Minimum direct gap, elastic constant C12 and effective electron mass for a set of crystals that contain sulfur

The minimum direct gap, elastic constant C12 and effective electron mass listed here for 8 crystals that contain sulfur are calculated values (r2SCAN, VASP).

```
crystal    structure  minimum direct gap (eV)  C12 (GPa)  electron mass (mₑ)
MgCd5SeS5       P31m                     1.83       50.5               0.174
AlCd2AgS4      I-42m                     1.84       57.5               0.203
Mg2InCuS4      I-42m                     1.56       58.5               0.229
Mg3Se2S        I-4m2                     3.47       29.2               0.239
BaCu2S2       I4/mmm                     0.75       24.9               0.287
Ga2TeS2       I4_1md                     2.59       13.1               0.426
KNbS3            R3m                     1.58       37.5               0.437
ScGaAg2S4      I-42m                     1.72       65.8               1.061
```

The highest elastic constant C12 belongs to ScGaAg2S4, at 65.8 GPa, and the lowest elastic constant C12 to Ga2TeS2, at 13.1 GPa. The table shows no clear relation between minimum direct gap and elastic constant C12.

These results say nothing about whether every crystal listed can be made. Some have only been proposed on paper.